This entry covers 7 crystals that contain barium. Their band gaps come from HSE03 calculations run in the unnamed plane-wave code. Each crystal structure had first been relaxed with PBEsol, and these calculations build on that. Unlike the other columns, the mean atomic mass is not computed but simply read off from the formula.

\begin{tabular}{lrr}
\hline
crystal & band gap (eV) & mean atomic mass (u) \\
\hline
BaSrTi2O6 (P4/mmm) & 3.05 & 41.67 \\
Ba2HfTiO6 (P4/mmm) & 3.09 & 59.70 \\
BaCaTi2O6 (I-42m) & 3.28 & 36.91 \\
BaSrHfTiO6 (Pmmm) & 3.68 & 54.73 \\
BaCaZr2O6 (P4/mmm) & 4.56 & 45.59 \\
BaSrZrHfO6 (Pmmm) & 4.73 & 59.07 \\
BaCa2F6 (P-3m1) & 8.67 & 36.83 \\
\hline
\end{tabular}

Looking at the band gap, BaSrTi2O6 is at the low end of the table with 3.05 eV and BaCa2F6 at the high end with 8.67 eV. In this table, the band gap and the mean atomic mass show no clear relation. For the 4 crystals that contain titanium, the mean band gap is 3.27 eV, while the other crystals average 5.99 eV. Take BaSrTi2O6 and Ba2HfTiO6: their band gap hardly differs (3.05 eV versus 3.09 eV), yet their mean atomic mass is 41.67 u and 59.70 u.

These results do not settle whether each crystal can be made in practice, and some of the crystals are purely hypothetical.